### Fermi velocity, formation energy, band gap and volume per atom in crystals that contain aluminium

The table below lists 6 crystals that contain aluminium. For each crystal it gives the Fermi velocity, formation energy, band gap and volume per atom. All values were calculated with revPBE in ABINIT 10.8.3. Band gaps calculated with revPBE are usually smaller than measured ones.

```
crystal     structure  mean Fermi velocity (×10⁵ m/s)  formation energy (eV/atom)  band gap (eV)  volume per atom (Å³)
AlIr        CsCl type                           4.324                       -0.92           0.00                 13.85
BeAl             R-3m                          12.915                        0.24           0.00                 13.06
AlGaAu   half-Heusler                          10.992                       -0.32           0.00                 19.30
BeAl          WC type                          11.503                        0.31           0.00                 12.97
AlRh        CsCl type                           5.415                       -1.07           0.00                 13.71
BeAl        CsCl type                          13.857                        0.28           0.00                 12.46
```

Now compare the Fermi velocity with the volume per atom. Crystals with a higher Fermi velocity mostly have a smaller volume per atom. This is a tendency, not a strict rule. Take BeAl (R-3m) and BeAl (WC type) as a counterexample. Their Fermi velocity values are 12.915 ×10⁵ m/s and 11.503 ×10⁵ m/s. Their volume per atom values are 13.06 Å³ and 12.97 Å³. So BeAl (R-3m) has the higher Fermi velocity, but its volume per atom is larger.

Now split the table into two groups. 3 crystals contain beryllium. Their mean volume per atom is 12.83 Å³. The remaining crystals have a mean volume per atom of 15.62 Å³. Let us start with the volume per atom. AlGaAu has the largest volume per atom in the table, at 19.30 Å³. BeAl (CsCl type) has the smallest, at 12.46 Å³.